# Densities of states near the Fermi level of crystals that contain cobalt

For 8 crystals that contain cobalt, the densities of states near the Fermi level were calculated with revTPSS in VASP. The results are listed in the table below. All calculations used structures previously relaxed with r2SCAN. No calculation is involved in the mean atomic mass, which follows from the composition given by the formula.

```
crystal             DOS within 0.2 eV of the Fermi level (states/eV per atom)  mean atomic mass (u)
Co3Pd2RuSi3 (Amm2)                                                      0.587                 63.88
NbCo6W (P4/mmm)                                                         0.903                 78.79
CoCu2PbSe4 (I-42m)                                                      0.395                 88.64
CoNiPdSi6 (P3m1)                                                        0.204                 43.62
LaCo5 (P6/mmm)                                                          1.573                 72.26
Al3CoNi (Imm2)                                                          0.608                 39.71
CoPdAsP (Pmm2)                                                          0.517                 67.81
Al3Co (P4/mmm)                                                          0.436                 34.97
```

Of the crystals listed, LaCo5 has the highest density of states near the Fermi level, 1.573 states/eV per atom, and CoNiPdSi6 has the lowest, 0.204 states/eV per atom. Knowing the mean atomic mass of a crystal in this table does not allow a useful estimate of its density of states near the Fermi level.